The band gaps of 7 crystals that contain oxygen are given below. These values come from calculations with LDA in GPAW 26.7.0. The crystal structures were relaxed beforehand with PBE. The mean atomic mass is not a calculated result. It follows directly from the chemical formula.

| crystal | structure | mean atomic mass (u) | band gap (eV) |
|---|---|---|---|
| ZrNbO4 | P-4m2 | 41.35 | 0.00 |
| TiO2 | P4_2/mnm | 26.62 | 1.77 |
| CO2 | P4_12_12 | 14.67 | 6.50 |
| NbWO5 | I4mm | 50.96 | 0.00 |
| ZrSiGeO6 | P2 | 31.99 | 4.22 |
| Y2ZrHfO7 | Imma | 50.87 | 2.93 |
| IrO2 | rutile | 74.74 | 0.00 |

The mean atomic mass hardly separates NbWO5 from Y2ZrHfO7: 50.96 u against 50.87 u. The band gap separates them clearly: 0.00 eV against 2.93 eV. The mean atomic mass and the band gap are roughly opposed here. A higher mean atomic mass generally comes with a smaller band gap. An example against the trend is ZrSiGeO6 compared with TiO2. With 31.99 u against 26.62 u, ZrSiGeO6 has the higher mean atomic mass. Its band gap, however, is larger: 4.22 eV against 1.77 eV.